For this exercise we calculated the substitution energy, distance to the site's neighbours and change in volume per atom of 13 point defects in crystals that contain titanium with rev-vdW-DF2, using VASP 6.6.1, and collected the results in the table.

\begin{tabular}{lrrrrr}
\hline
crystal & crystal structure & defect & substitution energy (eV) & mean distance to neighbours (Å) & change in volume (\%) \\
\hline
Zr2TiSe6 & C2/m & La-doped, cell of 27 atoms & 0.4 & 2.9145 & 3.0 \\
TiPtSe2S2 & P-3m1 & Bi-doped, cell of 24 atoms & 1.9 & 2.9346 & 2.7 \\
HfTiSe2S2 & P2/m & Sb-doped, cell of 24 atoms & 3.5 & 2.7036 & 2.6 \\
TiS3 & P2\_1/m & Hf-doped, cell of 32 atoms & -0.7 & 2.5987 & 1.4 \\
TiSeS & P-3m1 & Cl-doped, cell of 24 atoms & -0.5 & 2.5433 & 1.3 \\
TiMoSe2S2 & P3m1 & Sb-doped, cell of 24 atoms & 1.3 & 2.9795 & 1.0 \\
TiSn2S6 & P-3m1 & Zr-doped, cell of 36 atoms & -2.9 & 2.5727 & -0.1 \\
TiS2 & CdI2 type & V-doped, +1\% biaxial strain in the (0001) plane, cell of 27 atoms & 1.6 & 2.3890 & -0.4 \\
TiCl3 & P6\_3/mcm & Ru-doped, cell of 24 atoms & 4.0 & 2.3808 & -0.5 \\
TiMoTe4 & P-6m2 & As-doped, cell of 24 atoms & 0.8 & 2.5281 & -1.1 \\
TiMoTe3Se & P3m1 & P-doped, cell of 24 atoms & 1.0 & 2.3995 & -1.6 \\
TiMoTe2S2 & P-6m2 & N-doped, cell of 24 atoms & 1.7 & 2.0355 & -2.4 \\
TiPtS4 & P-3m1 & N-doped, cell of 24 atoms & 1.2 & 1.9446 & -3.5 \\
\hline
\end{tabular}

Of the crystals in the table, Sb-doped TiMoSe2S2 has the largest distance to the site's neighbours, 2.9795 Å, and N-doped TiPtS4 has the smallest, 1.9446 Å. Crystals with a larger change in volume per atom mostly have a larger distance to the site's neighbours as well, although this is a tendency rather than a strict rule. A counterexample is found in Sb-doped HfTiSe2S2 and Sb-doped TiMoSe2S2: 2.6 % against 1.0 % in change in volume per atom, so Sb-doped HfTiSe2S2 has the larger change in volume per atom, but 2.7036 Å against 2.9795 Å in distance to the site's neighbours, so its distance to the site's neighbours is smaller. Averaged over the 6 crystals that contain selenium, the distance to the site's neighbours is 2.7458 Å. For the remaining crystals the average is 2.3499 Å.

The defect energies are for neutral defects, with atoms exchanged with the pure elements.